Band gaps in crystals of space group P2_1/c, calculated values

Below are 6 crystals of space group P2_1/c. The columns give their band gaps. These values come from RPBE calculations in GPAW. The structures used here come from a relaxation with PBE. The column for mean atomic mass needs no calculation. It follows directly from the formula.

```
crystal  band gap (eV)  mean atomic mass (u)
HfO2              4.09                 70.16
GeSnO4            0.70                 42.56
SiGeO4            1.88                 27.45
Al9Ir2            0.00                 57.03
CuF2              0.00                 33.85
CdSb4             0.00                119.89
```

In this table, the mean atomic mass and the band gap show no clear relation.